### Drude plasma energy and basal-plane product of resistivity and mean free path calculated for elemental crystals

Using VASP with PW91, we computed the Drude plasma energy and basal-plane product of resistivity and mean free path of 8 elemental crystals. The results are listed in the table.

```
crystal,structure,Drude plasma energy (eV),basal-plane product of resistivity and mean free path (×10⁻¹⁶ Ω m²)
Al,I4_1/amd,12.32,5.2
Sn,I4_1/amd,8.88,7.9
Mg,hcp,7.74,9.9
Li,hcp,6.49,9.9
Sc,hcp,3.84,13.9
Hf,hcp,4.16,15.2
Zr,hcp,3.97,15.9
Be,hcp,5.68,17.2
```

Be came out with the largest basal-plane product of resistivity and mean free path, 17.2 ×10⁻¹⁶ Ω m², and Al with the smallest basal-plane product of resistivity and mean free path, 5.2 ×10⁻¹⁶ Ω m². I found that a larger basal-plane product of resistivity and mean free path usually went together with a lower Drude plasma energy. The trend was broken by Be and Sc: although the basal-plane product of resistivity and mean free path of Be (17.2 ×10⁻¹⁶ Ω m²) was larger than that of Sc (13.9 ×10⁻¹⁶ Ω m²), its Drude plasma energy (5.68 eV) was higher than that of Sc (3.84 eV).